Computed band gap, mean nearest-neighbour distance and density for crystals that contain oxygen

The table below lists the band gap, mean nearest-neighbour distance and density of 8 crystals that contain oxygen. All values were calculated with r2SCAN in VASP.

```
crystal          band gap (eV)  mean nearest-neighbour distance (Å)  density (g/cm³)
ZrHf3O8 (Pmmm)            3.97                               2.1806             9.74
HfNbO4 (P-4m2)            0.00                               2.0514             8.53
W2SiGeO8 (I-4)            0.00                               1.8315             8.07
Ag3SbO4 (P-43n)           0.00                               2.0755             6.86
Mg3WO6 (P2_1/c)           3.59                               1.9539             5.75
Sc2Ge2O7 (C2/m)           5.06                               1.8086             4.17
AlO (Immm)                2.22                               1.8874             2.85
KAlC2O6 (R-3)             5.37                               1.4902             2.72
```

Of the crystals in the table, ZrHf3O8 had the largest mean nearest-neighbour distance, at 2.1806 Å, and KAlC2O6 the smallest, at 1.4902 Å. Crystals with a larger mean nearest-neighbour distance generally also had a higher density. This did not hold for Mg3WO6 and W2SiGeO8. The mean nearest-neighbour distance of Mg3WO6, 1.9539 Å, exceeded that of W2SiGeO8, 1.8315 Å, but the density of Mg3WO6 was lower, at 5.75 g/cm³ against 8.07 g/cm³. For W2SiGeO8 and Sc2Ge2O7, the mean nearest-neighbour distance nearly coincided (1.8315 Å against 1.8086 Å), but the density did not (8.07 g/cm³ against 4.17 g/cm³).